None of the numbers below were measured. The electron affinity and minimum direct gap of these 9 films with (100) faces that contain oxygen were calculated with PBEsol+D3(BJ) in GPAW 26.7.0. The atomic positions and cell shapes come from an earlier relaxation with PBEsol.

| crystal | crystal structure | film | electron affinity (eV) | minimum direct gap (eV) |
|---|---|---|---|---|
| SiO2(100) | rutile | 4.2 Å | 4.169 | 4.75 |
| AlGa3O6(100) | – | 12 Å, Al at the surface | 4.249 | 2.56 |
| Ga3InO6(100) | – | 12 Å, In at the surface | 4.618 | 2.13 |
| GeO2(100) | P4_12_12 | 5.0 Å | 4.833 | 3.65 |
| ZnSiO3(100) | C2/m | 17.6 Å | 4.835 | 1.48 |
| Ga2O3(100) | – | 12 Å, Ga at the surface | 4.889 | 2.20 |
| SnSiO4(100) | P-42_1m | 8.9 Å | 5.456 | 1.97 |
| SiGeO4(100) | C2/m | 13.1 Å | 5.989 | 0.33 |
| SnO2(100) | P4_2/mnm | 11.9 Å | 6.596 | 1.47 |

SnO2(100) has the largest electron affinity in the table, at 6.596 eV, and SiO2(100) the smallest, at 4.169 eV. The electron affinity generally moves against the minimum direct gap. Crystals with a larger minimum direct gap mostly show a smaller electron affinity, even if not all of them do.

GeO2(100) and AlGa3O6(100) go against this trend. GeO2(100) has the larger minimum direct gap (3.65 eV against 2.56 eV), yet its electron affinity is larger, at 4.833 eV against 4.249 eV. ZnSiO3(100) and SnO2(100) have nearly the same minimum direct gap, 1.48 eV and 1.47 eV, but clearly different electron affinities: 4.835 eV against 6.596 eV.